### Calculated Debye temperature, minimum optical phonon frequency and elastic constant C12: crystals that contain selenium

Each row holds one of 20 crystals that contain selenium. The columns give Debye temperature, minimum optical phonon frequency and elastic constant C12. The values come from calculations with PBEsol in GPAW.

| crystal | structure | elastic Debye temperature (K) | min. optical phonon at Γ (cm⁻¹) | C12 (GPa) |
|---|---|---|---|---|
| Cd2HgTe2Se | I-4m2 | 156.63 | 24.67 | 28 |
| In4SeC2S | I-4 | 301.25 | 65.50 | 67 |
| Hg2SeS | I-42d | 153.68 | 21.29 | 50 |
| Mg2AlAgSe4 | I-42m | 226.38 | 42.31 | 48 |
| Ba3SeO2 | P-3m1 | 256.15 | 41.99 | 44 |
| Mg4Se3S | P-43m | 260.32 | 77.06 | 45 |
| RbInSe2 | R-3m | 209.58 | 64.80 | 30 |
| Ca3SeO2 | P-3m1 | 483.23 | 117.41 | 54 |
| LiInSe2 | P-4m2 | 195.54 | 57.84 | 17 |
| Be3CdSe3S | R3m | 353.63 | 84.13 | 47 |
| CdPbTeSe | R3m | 183.35 | 60.50 | 41 |
| MgSe | wurtzite | 237.07 | 54.00 | 41 |
| Ge2SeS | P4/mmm | 376.37 | -111.91 | 68 |
| BeCd2Se3 | I-4m2 | 229.93 | 38.91 | 33 |
| MgCdSe2 | P-4m2 | 204.25 | 55.64 | 32 |
| Zn3Hg3Se2S4 | P3m1 | 211.37 | 20.48 | 49 |
| Zn2Cd2Te3Se | P3m1 | 186.63 | 23.99 | 35 |
| CsKSe | half-Heusler | 120.87 | 85.14 | 10 |
| Zn3CdSe3S | R3m | 257.76 | 55.54 | 47 |
| MgZnSe2 | P3m1 | 245.29 | 50.62 | 43 |

Of the crystals in the table, Ca3SeO2 has the highest Debye temperature, at 483.23 K. The lowest Debye temperature belongs to CsKSe, at 120.87 K. The table shows a tendency. As the elastic constant C12 grows, the Debye temperature mostly grows as well. The tendency fails for Hg2SeS and BeCd2Se3. The elastic constant C12 is 50 GPa for Hg2SeS and 33 GPa for BeCd2Se3. The Debye temperature is 153.68 K for Hg2SeS and 229.93 K for BeCd2Se3, so that of Hg2SeS is lower. The mean Debye temperature is 173.89 K for crystals that contain mercury. There are 3 of them. The remaining crystals average 254.56 K.

The table gives imaginary phonon frequencies with a negative sign. Any such entry indicates that this form of the structure is unstable. Some crystals in this set exist only on paper. Calculations of this kind cannot tell which ones can be made.